Calculated values of the density, transverse speed of sound, Young's modulus and Fermi velocity are given below for 13 crystals of space group P4/mmm. They were obtained with PBEsol, using the unnamed plane-wave code.

| crystal | density (g/cm³) | transverse speed of sound (km/s) | Young's modulus (GPa) | mean Fermi velocity (×10⁵ m/s) |
|---|---|---|---|---|
| Ti2AlRu | 6.239 | 2.934 | 145 | 2.236 |
| VCrCN | 6.378 | 5.120 | 422 | 2.913 |
| HfVSiC | 8.107 | 3.236 | 217 | 3.100 |
| TiRu2Ge | 9.731 | 3.151 | 255 | 3.344 |
| Ti2AlMo | 5.792 | 3.270 | 163 | 3.559 |
| CaFeO2 | 4.731 | 4.260 | 210 | 3.874 |
| ZrHfSiGe | 8.012 | 2.471 | 130 | 4.070 |
| PdRuSi2 | 8.378 | 2.626 | 159 | 5.284 |
| HfTiB2 | 8.174 | 3.312 | 230 | 6.154 |
| MgTaPt2 | 15.789 | 2.475 | 246 | 6.460 |
| NbMo3 | 10.009 | 3.335 | 292 | 7.188 |
| HfZn2Ga | 10.008 | 2.733 | 185 | 7.230 |
| Al2CuPt | 9.499 | 2.278 | 135 | 10.188 |

In general, a higher density is accompanied by a higher Fermi velocity, although the relation is not strict. The tendency does not hold for VCrCN and CaFeO2. Here VCrCN has the higher density (6.378 g/cm³, against 4.731 g/cm³ for CaFeO2), but its Fermi velocity, 2.913 ×10⁵ m/s, is lower than the 3.874 ×10⁵ m/s found for CaFeO2.

TiRu2Ge and ZrHfSiGe constitute a further case in which the tendency is not obeyed. Despite the higher density of TiRu2Ge (9.731 g/cm³, as against 8.012 g/cm³), the Fermi velocity calculated for TiRu2Ge, 3.344 ×10⁵ m/s, is lower than the 4.070 ×10⁵ m/s of ZrHfSiGe. The values of the density extend from 4.731 g/cm³, obtained for CaFeO2, up to 15.789 g/cm³, obtained for MgTaPt2.